## Tabulated density of states near the Fermi level and outward shift of the neighbours for point defects in crystals that contain indium

The following table gives the calculated density of states near the Fermi level and outward shift of the neighbours of 9 point defects in crystals that contain indium. The calculations were carried out with PBEsol in GPAW 26.7.0.

```
crystal     crystal structure                                                       defect  DOS within 0.4 eV of the Fermi level (states/eV per atom)  mean outward shift of neighbours (Å)
GaInPt           half-Heusler                          Pt-on-In antisite, cell of 24 atoms                                                        0.4                                 −0.04
MgIn2                  I4/mmm                          Mg-on-In antisite, cell of 27 atoms                                                        0.4                                 −0.02
LuInAu2               Heusler                                 In vacancy, cell of 31 atoms                                                        0.4                                 −0.12
Y3InP4                  Pm-3m                           Y-on-In antisite, cell of 32 atoms                                                        0.2                                  0.00
Hf2InC               P6_3/mmc                                 In vacancy, cell of 31 atoms                                                        0.4                                  0.00
Na2Li4InSb               R-3m                                 In vacancy, cell of 31 atoms                                                        0.3                                  0.08
InAu2Sn2Sb              P-4m2                          Sn-on-Sb antisite, cell of 24 atoms                                                        0.4                                 −0.03
Li2InIr                 F-43m  In-on-Li antisite (next to 4 Ir and 4 Li), cell of 32 atoms                                                        0.3                                  0.02
Li3GaIn                   R3m                          In-on-Ga antisite, cell of 35 atoms                                                        0.2                                  0.04
```

Among the crystals listed, the In vacancy in Na2Li4InSb has the largest outward shift of the neighbours, at 0.08 Å, whereas the smallest outward shift of the neighbours, −0.12 Å, belongs to the In vacancy in LuInAu2. The outward shift of the neighbours tends to be smaller where the density of states near the Fermi level is higher.

The tendency does not hold for the In vacancy in Na2Li4InSb and the Y-on-In antisite in Y3InP4. Here the In vacancy in Na2Li4InSb has the higher density of states near the Fermi level (0.3 states/eV per atom, against 0.2 states/eV per atom for the Y-on-In antisite in Y3InP4), but its outward shift of the neighbours, 0.08 Å, is larger than the 0.00 Å found for the Y-on-In antisite in Y3InP4. Averaged over the 3 crystals that contain lithium, the outward shift of the neighbours amounts to 0.05 Å. For the rest of the table the corresponding mean is −0.03 Å.